Distance to the site's neighbours and change in volume per atom in point defects in crystals that contain antimony

I calculated the distance to the site's neighbours and change in volume per atom of 7 point defects in crystals that contain antimony with LDA in CP2K, and the table below lists the results.

| crystal | crystal structure | defect | mean distance to neighbours (Å) | change in volume (%) |
|---|---|---|---|---|
| SnSb2Te2Se2 | R-3m | Ge-doped, cell of 28 atoms | 2.810 | -1.087 |
| GaSb | wurtzite | 5.56% Ge | 2.670 | 0.979 |
| GaInSbAs | R3m | Pb-doped, cell of 28 atoms | 2.759 | 1.092 |
| Al7Sb6As | R3m | 14.3% Zn | 2.616 | -0.876 |
| Ge2BiSb3Te8 | P1 | Sn-doped, cell of 28 atoms | 3.077 | 0.397 |
| AlGa2InSb3P | Pm | Ge-doped, cell of 32 atoms | 2.632 | 0.602 |
| GeSb2Te4 | R3m | 14.3% Mg | 2.842 | 0.284 |

Knowing the distance to the site's neighbours of a crystal in this table tells me little about its change in volume per atom. In this set the distance to the site's neighbours is smallest for Al7Sb6As with 14.3% Zn (2.616 Å) and largest for Sn-doped Ge2BiSb3Te8 (3.077 Å).

Averaged over the 3 crystals that contain tellurium, the distance to the site's neighbours is 2.910 Å. For the rest it is 2.669 Å. Al7Sb6As with 14.3% Zn and Ge-doped AlGa2InSb3P are almost equal in distance to the site's neighbours, at 2.616 Å and 2.632 Å. Their changes in volume per atom, -0.876 % and 0.602 %, are not.